Using VASP 6.6.1 at the PBEsol+U level, I obtained the densities of states near the Fermi level for 16 crystals of three elements, as tabulated below. Before these calculations, I relaxed the crystal structures with a different method, PBEsol. The mean atomic mass is taken from the formula of each crystal and does not come from the computations.

| crystal | mean atomic mass (u) | DOS within 0.2 eV of the Fermi level (states/eV per atom) |
|---|---|---|
| TiIrO4 (Cmmm) | 50.68 | 0.38 |
| LaRu2Ge2 (I4/mmm) | 97.26 | 0.46 |
| GdYGe2 (Amm2) | 97.85 | 0.52 |
| YRu2Ge2 (I4/mmm) | 87.26 | 0.55 |
| GdInPt4 (F-43m) | 175.40 | 0.55 |
| ScZnTl (P6_3/mmc) | 104.91 | 0.72 |
| HoRu2Ge2 (I4/mmm) | 102.47 | 0.53 |
| Mg4CuO5 (I4/mmm) | 24.08 | 0.28 |
| WMoO4 (Cmmm) | 57.30 | 0.29 |
| In2NiH4 (I4/mmm) | 41.77 | 0.17 |
| BiFeO3 (cubic perovskite) | 62.56 | 0.04 |
| ErYCu2 (Heusler) | 95.81 | 0.57 |
| LaZnTl (P6_3/mmc) | 136.22 | 0.64 |
| TiBiO3 (cubic perovskite) | 60.97 | 0.45 |
| Ba2CuO3 (Immm) | 64.37 | 0.12 |
| TaVSe5 (I4mm) | 89.54 | 0.49 |

Crystals with a higher density of states near the Fermi level tend to have a higher mean atomic mass as well. An exception is found for TiIrO4 and Ba2CuO3: the density of states near the Fermi level of TiIrO4 is higher (0.38 states/eV per atom against 0.12 states/eV per atom), yet its mean atomic mass is lower (50.68 u against 64.37 u). The mean density of states near the Fermi level is 0.26 states/eV per atom for the 6 crystals that contain oxygen and 0.52 states/eV per atom for those that do not. ScZnTl shows the highest density of states near the Fermi level in the table, 0.72 states/eV per atom, while BiFeO3 shows the lowest, 0.04 states/eV per atom.